### Crystals that contain tin and their calculated Poisson's ratio and longitudinal speed of sound

We take 13 crystals that contain tin and compare their Poisson's ratio and longitudinal speed of sound, calculated with PBEsol using the unnamed plane-wave code.

```
crystal,structure,Poisson's ratio,longitudinal speed of sound (km/s)
Ge2SnPbSe4,P4/mmm,0.2378,4.046
SnPb3Te4,Cmmm,0.2420,3.241
Si7Sn,Pm,0.2498,7.033
YAgSn,P-62m,0.2708,4.337
HfSnO4,Pmn2_1,0.2987,6.416
SiSn3O8,P2,0.3016,7.150
SiGeSnN4,Pm,0.3066,6.678
MgSn2Bi2,R-3m,0.3081,2.993
FeRu5Sn6,C2/m,0.3174,5.033
ThPdSn,half-Heusler,0.3206,4.097
MgSnAsP,R3m,0.3225,4.426
Sc2TiSnO7,Cm,0.3486,6.763
MgAg2SnTe3S,Cc,0.3621,3.331
```

The highest Poisson's ratio belongs to MgAg2SnTe3S, at 0.3621, and the lowest Poisson's ratio to Ge2SnPbSe4, at 0.2378. Knowing the longitudinal speed of sound here tells you little about the Poisson's ratio. The 3 crystals that contain magnesium have a mean Poisson's ratio of 0.3309. For the others it is 0.2894. One limit of these calculations is that they do not show whether the crystals can be made. Some of them are purely on paper.